**Change in volume per atom, maximum gap near the Fermi level and distance to the site's neighbours for a set of point defects in crystals that contain nitrogen**

Here are calculated values for 9 point defects in crystals that contain nitrogen, covering change in volume per atom, maximum gap near the Fermi level and distance to the site's neighbours, obtained with r2SCAN+D3(BJ) using the unnamed plane-wave code.

| crystal | crystal structure | defect | change in volume (%) | max. gap near the Fermi level (eV) | mean distance to neighbours (Å) |
|---|---|---|---|---|---|
| Si2GeN4 | Imma | S-doped, cell of 28 atoms | 5.2 | 1.55 | 2.21 |
| Sc5GaN6 | P-3m1 | Ti-doped, cell of 48 atoms | -1.0 | 0.48 | 2.15 |
| Y2Sc2InN5 | C2/m | O-doped, cell of 30 atoms | -0.3 | 1.19 | 2.40 |
| GaN | zinc blende | Ru-doped, cell of 32 atoms | 1.1 | 1.21 | 2.01 |
| AlB2PN2 | Cm | 8.33% O | -2.9 | 0.68 | 1.42 |
| GeN2 | Pa-3 | Se-doped, cell of 24 atoms | 10.7 | 1.68 | 1.77 |
| AlIn3N4 | Pm | Ge-doped, cell of 32 atoms | 1.0 | 0.54 | 1.92 |
| Mg2PN3 | Cmc2_1 | 25% As | 2.7 | 4.04 | 1.78 |
| Y3Sc4N7 | R3m | Sr-doped, cell of 42 atoms | 1.0 | 0.49 | 2.52 |

Of all the entries, Se-doped GeN2 shows the largest change in volume per atom (10.7 %) and AlB2PN2 with 8.33% O the smallest (-2.9 %). On the whole, a larger maximum gap near the Fermi level goes along with a larger change in volume per atom in this set. One pair that goes against the trend is AlB2PN2 with 8.33% O and Sr-doped Y3Sc4N7. The maximum gap near the Fermi level is 0.68 eV for AlB2PN2 with 8.33% O and 0.49 eV for Sr-doped Y3Sc4N7, while the change in volume per atom is -2.9 % and 1.0 %, so the change in volume per atom of AlB2PN2 with 8.33% O is smaller despite its larger maximum gap near the Fermi level.